# Effective electron mass and minimum direct gap computed for crystals that contain nitrogen

10 crystals that contain nitrogen were calculated with PBE in SIESTA. The table gives their effective electron mass and minimum direct gap. The crystal structures had been relaxed with PBEsol before these calculations. The mean atomic mass is derived from the composition alone, not from the calculations.

```
crystal           electron mass (mₑ)  minimum direct gap (eV)  mean atomic mass (u)
ZrHf2Sn3N8 (P1)                0.279                     1.27                 65.46
InAlN2 (Pmc2_1)                0.191                     1.53                 42.45
In2BN3 (Cmc2_1)                0.181                     1.42                 47.08
Al3GaIn2N6 (Cm)                0.204                     1.85                 38.70
Mg2SiGeN4 (Pc)                 0.297                     3.74                 25.67
YScGaN3 (Cm)                   0.276                     0.83                 40.93
ZrSi5N8 (I-4)                  1.026                     3.36                 24.55
RbInH8N4 (P4/n)                0.422                     2.80                 18.88
AlGa2BN4 (P-42m)               0.286                     3.02                 29.16
Y3Al5N8 (Cm)                   0.292                     2.54                 32.11
```

- The minimum direct gap ranges from 0.83 eV for YScGaN3 to 3.74 eV for Mg2SiGeN4.
- As a rule, the entries with higher mean atomic masses show smaller minimum direct gaps.
- In2BN3 and YScGaN3 go against this: In2BN3 has the higher mean atomic mass (47.08 u against 40.93 u), yet its minimum direct gap is larger, 1.42 eV against 0.83 eV.
- Mg2SiGeN4 is another exception. Its mean atomic mass is higher than that of RbInH8N4 (25.67 u against 18.88 u), yet its minimum direct gap is larger than that of RbInH8N4 (3.74 eV against 2.80 eV).